# Sheets that contain sulfur and their work function and density of states near the Fermi level

Below you will find 6 sheets that contain sulfur. Their work function and density of states near the Fermi level were computed with optB88-vdW in SIESTA 5.4.2. Before running these calculations, we relaxed all structures with PBE+D3(BJ).

```
crystal,form,work function (eV),DOS within 0.2 eV of the Fermi level (states/eV per atom)
TaS2,2 layers,6.20,0.8
VWS4,single layer,5.95,0.5
TiSnSe2S2,single layer,6.06,0.2
Nb2CS2,single layer,5.74,0.3
TaNbS4,single layer,5.49,0.5
ReSeS,2 layers,4.45,0.7
```

Sorting by density of states near the Fermi level does not bring any clear order into work function for this set.